The density of states near the Fermi level and Fermi velocity of 11 crystals that contain gallium are given below. These values come from calculations with LAK in VASP. Before these calculations, all structures had been relaxed with r2SCAN. The mean atomic mass is not a calculated result. It follows directly from the chemical formula.

```
crystal   structure  DOS within 0.2 eV of the Fermi level (states/eV per atom)  mean atomic mass (u)  mean Fermi velocity (×10⁵ m/s)
GaHgRe2      P4/mmm                                                        0.9                   161                            4.78
GaAgRe2      P4/mmm                                                        0.8                   138                            4.58
GaMo           Cmcm                                                        0.7                    83                            3.98
TiGa3        P4/mmm                                                        0.6                    64                            5.11
GaInBi2        R-3m                                                        0.6                   151                            9.61
GaInSb2        R-3m                                                        0.6                   107                            8.96
GaInBi2      P4/mmm                                                        0.5                   151                           10.15
GaInSb2      P4/mmm                                                        0.4                   107                            9.78
YGa3     Cu3Au type                                                        0.4                    75                            7.78
GaSb          I-4m2                                                        0.3                    96                           13.08
GaInAs2      P4/mmm                                                        0.3                    84                            9.36
```

The density of states near the Fermi level and the Fermi velocity are roughly opposed here. A higher density of states near the Fermi level generally comes with a lower Fermi velocity. GaInBi2 (R-3m) and YGa3 run against this tendency. Although GaInBi2 (R-3m) has the higher density of states near the Fermi level (0.6 states/eV per atom, compared with 0.4 states/eV per atom for YGa3), its Fermi velocity of 9.61 ×10⁵ m/s is higher than the 7.78 ×10⁵ m/s of YGa3. The mean Fermi velocity depends on the group. It is 10.61 ×10⁵ m/s for the 3 crystals that contain antimony. It is 6.92 ×10⁵ m/s for those that do not.